Computed defect formation energy, maximum shift of a host atom and outward shift of the neighbours for a set of point defects in crystals that contain zinc

Calculated defect formation energy, maximum shift of a host atom and outward shift of the neighbours are given below for 17 point defects in crystals that contain zinc. All values were obtained with PBEsol using the unnamed code.

\begin{tabular}{lrrrrr}
\hline
crystal & crystal structure & defect & defect formation energy (eV) & max. shift of a host atom (Å) & mean outward shift of neighbours (Å) \\
\hline
Zn5Te2Se2S & R3m & Se-on-Te antisite (site 1 of 2), cell of 30 atoms & -0.672 & 0.16 & -0.1 \\
Mg2ZnO3 & P-3m1 & Mg vacancy (site 1 of 3), cell of 47 atoms & 8.307 & 0.11 & 0.1 \\
ZnCuS2 & P-4m2 & Zn vacancy, cell of 31 atoms & 3.246 & 0.12 & -0.1 \\
Mg5ZnO6 & Amm2 & Mg vacancy (site 2 of 5), cell of 47 atoms & 8.105 & 0.23 & 0.2 \\
NaScZn4As4 & P2/m & Zn vacancy (7-fold site), cell of 29 atoms & 1.335 & 0.24 & -0.1 \\
ZnO & P4\_2/mnm & Zn vacancy, +3\% biaxial strain in the (001) plane, cell of 31 atoms & 2.429 & 0.36 & 0.3 \\
HgZnTe2 & P6\_3mc & Hg-on-Zn antisite, cell of 32 atoms & 0.478 & 0.16 & 0.1 \\
Zn3CdHg3Te7 & R3m & Zn-on-Hg antisite (site 2 of 3), cell of 42 atoms & -0.545 & 0.18 & -0.1 \\
MgZn2O3 & P6\_3mc & Mg vacancy, cell of 47 atoms & 8.246 & 0.22 & 0.2 \\
MgZnCd2S4 & Pm & S vacancy (next to 3 Cd and 1 Mg), cell of 31 atoms & 2.329 & 1.11 & -0.1 \\
MgZnO2 & P4/mmm & Zn vacancy, cell of 31 atoms & 3.752 & 0.15 & 0.1 \\
ZnHg2Te3 & Cm & Hg vacancy (site 4 of 4), cell of 23 atoms & 1.416 & 0.32 & -0.3 \\
Mg3ZnSi4N8 & P1 & N vacancy (site 4 of 8), cell of 31 atoms & 5.452 & 0.15 & 0.0 \\
LaYZn5Pd5 & P3m1 & Zn-on-Pd antisite (next to 3 La, 3 Pd and 6 Zn), cell of 36 atoms & 0.801 & 0.07 & 0.0 \\
ZnAl3C3 & R3m & Zn vacancy, cell of 27 atoms & 3.046 & 0.48 & 0.1 \\
Zn2BeTeSe2 & P3m1 & Zn vacancy (next to 4 Se), cell of 23 atoms & 2.816 & 0.15 & -0.1 \\
Zn3CdSeS3 & Cm & Zn-on-S antisite (site 4 of 6), cell of 32 atoms & 4.265 & 0.76 & 0.0 \\
\hline
\end{tabular}

In this table there is no clear relation between the defect formation energy and the maximum shift of a host atom. The maximum shift of a host atom is largest for the S vacancy in MgZnCd2S4, at 1.11 Å, and smallest for the Zn-on-Pd antisite in LaYZn5Pd5, at 0.07 Å. The energies listed are for neutral defects, and the atoms removed or added are exchanged with the pure elements.